**Crystals of space group Fm-3m that contain iodine: band gap, Poisson's ratio and shear modulus**

For 6 crystals of space group Fm-3m that contain iodine, we collect here the band gap, Poisson's ratio and shear modulus as obtained from r2SCAN calculations carried out in VASP 6.6.1. The column for mean atomic mass is derived from the chemical formula rather than from the calculations.

```
crystal  band gap (eV)  Poisson's ratio  mean atomic mass (u)  shear modulus (GPa)
Rb2PtI6            0.6             0.29                125.27                  5.9
Rb2WI6             0.0             0.30                124.02                  5.8
Cs2PtI6            0.7             0.26                135.81                  5.8
Cs2HfI6            2.5             0.26                133.97                  5.7
K2ReI6             1.3             0.30                113.98                  5.7
Cs2SnI6            0.5             0.27                127.33                  5.4
```

If we separate the 3 crystals that contain caesium from the rest, their mean Poisson's ratio is 0.26, against 0.30 for the others. In most cases, a crystal with a higher Poisson's ratio than another has a lower mean atomic mass.